We calculated the density, volume per atom and band gap of 8 crystals that contain zinc with AM05, using SIESTA, and the results are collected in the table. Unlike the other columns, the mean atomic mass needs no calculation beyond the chemical formula.

| crystal | density (g/cm³) | mean atomic mass (u) | volume per atom (Å³) | band gap (eV) |
|---|---|---|---|---|
| Mg3Zn3TeSe5 (P31m) | 4.29 | 66 | 25.55 | 1.92 |
| MgZn2O3 (C222_1) | 4.70 | 34 | 11.97 | 1.63 |
| Mg3ZnGe2O8 (R-3m) | 4.72 | 29 | 10.34 | 2.17 |
| MgZn3Te2Se2 (P3m1) | 4.84 | 79 | 27.18 | 0.83 |
| ZnSiBiP (R3m) | 5.64 | 83 | 24.54 | 0.00 |
| Zn4SeO3 (P-43m) | 5.77 | 49 | 13.97 | 0.00 |
| InGaZnO4 (R3m) | 6.26 | 45 | 11.90 | 1.24 |
| Ta2ZnSi (Pmmm) | 12.41 | 114 | 15.23 | 0.00 |

There is a tendency here: where the volume per atom is larger, the mean atomic mass is mostly higher as well. The tendency does not always hold. For Mg3Zn3TeSe5 the volume per atom is 25.55 Å³, for Ta2ZnSi it is 15.23 Å³. The mean atomic mass of Mg3Zn3TeSe5 is 66 u, which is lower than the 114 u of Ta2ZnSi. The 4 crystals that contain oxygen have a mean volume per atom of 12.04 Å³, the others one of 23.12 Å³. Whether all of these crystals can be made is not something such calculations reveal. Some of them exist only on paper.